# Data for crystals of space group I4/mmm: mean nearest-neighbour distance and density

This table holds calculated mean nearest-neighbour distance and density for 11 crystals of space group I4/mmm. I ran the calculations in GPAW at the SCAN level.

| crystal | mean nearest-neighbour distance (Å) | density (g/cm³) |
|---|---|---|
| Al2CoRu | 2.506 | 7.259 |
| Al4CuW | 2.573 | 5.672 |
| Al2Ru | 2.575 | 6.285 |
| MgSn2SeS2 | 2.667 | 4.719 |
| CaC2 | 1.690 | 2.239 |
| In | 3.284 | 7.409 |
| Ga | 2.894 | 6.652 |
| Sn | 3.295 | 7.316 |
| TaAl3 | 2.704 | 7.009 |
| MoSi2 | 2.584 | 6.314 |
| AgTe2Se | 2.882 | 7.255 |

The mean nearest-neighbour distance tends to grow with the density, with some exceptions. The tendency does not hold for Al2CoRu and MgSn2SeS2. The density of Al2CoRu is higher (7.259 g/cm³ against 4.719 g/cm³), but its mean nearest-neighbour distance (2.506 Å) is smaller than that of MgSn2SeS2 (2.667 Å). The crystals Al2CoRu and Sn have nearly the same density (7.259 g/cm³ and 7.316 g/cm³), but their mean nearest-neighbour distance differs clearly: 2.506 Å against 3.295 Å.